# Calculated basal-plane lattice thermal conductivity at 300 K and Young's modulus for crystals of two elements

The table lists the basal-plane lattice thermal conductivity at 300 K and Young's modulus of 11 crystals of two elements, calculated with PET-OMat-S+D3(BJ) in UPET 0.3.1.

```
crystal  structure  basal-plane lattice thermal conductivity at 300 K (W/(m K))  Young's modulus (GPa)
MoSe2     P6_3/mmc                                                           43                   83.4
InSe         P-6m2                                                           10                   38.2
WS2       P6_3/mmc                                                          190                   97.2
AlN       wurtzite                                                          329                  306.3
ZrS2     CdI2 type                                                           15                   67.6
AlN      NiAs type                                                           40                  455.4
WSe2      P6_3/mmc                                                           50                   90.8
HfS2     CdI2 type                                                           15                   71.3
CdS       wurtzite                                                           12                   43.6
InSe           R3m                                                            9                   37.8
ZnO       wurtzite                                                           43                  117.7
```

AlN (wurtzite) has the highest basal-plane lattice thermal conductivity at 300 K in the table (329 W/(m K)), and InSe (R3m) has the lowest (9 W/(m K)). Crystals with a higher Young's modulus mostly have a higher basal-plane lattice thermal conductivity at 300 K. One exception: AlN (NiAs type) has a higher Young's modulus than WS2 (455.4 GPa against 97.2 GPa), while its basal-plane lattice thermal conductivity at 300 K is lower (40 W/(m K) against 190 W/(m K)).